**Results for films with (110) faces: surface energy and mean nearest-neighbour distance**

For 10 films with (110) faces, the surface energy and mean nearest-neighbour distance were calculated with MACE-MPA-0 in MACE. The values are collected in the following table.

| crystal | crystal structure | film | surface energy (J/m²) | mean nearest-neighbour distance (Å) |
|---|---|---|---|---|
| HgTe(110) | zinc blende | 11.5 Å | 0.10 | 2.83 |
| Cs2IBr(110) | P4/mmm | 12.4 Å | 0.15 | 3.81 |
| Cs2TlFeF6(110) | Fm-3m | 13.3 Å | 0.24 | 2.24 |
| In(110) | bcc | 10.7 Å | 0.32 | 3.25 |
| Sn(110) | I4_1/amd | 8.2 Å | 0.46 | 3.02 |
| YRh(110) | CsCl type | 4.8 Å | 1.04 | 2.84 |
| TiAl(110) | P4/mmm | 5.9 Å | 1.65 | 2.78 |
| Ti2CN(110) | P4/mmm | 8.6 Å | 1.96 | 2.09 |
| MgO(110) | rock salt | 4.5 Å | 2.09 | 2.07 |
| ScN(110) | rock salt | 6.3 Å | 2.27 | 2.07 |

A crystal with a higher surface energy usually has a smaller mean nearest-neighbour distance, with some exceptions. The trend does not hold for In(110) and HgTe(110). Although the surface energy of In(110) is higher, at 0.32 J/m² compared with 0.10 J/m², its mean nearest-neighbour distance is larger: 3.25 Å against 2.83 Å. Among these crystals, ScN(110) has the highest surface energy, at 2.27 J/m², and HgTe(110) the lowest, at 0.10 J/m².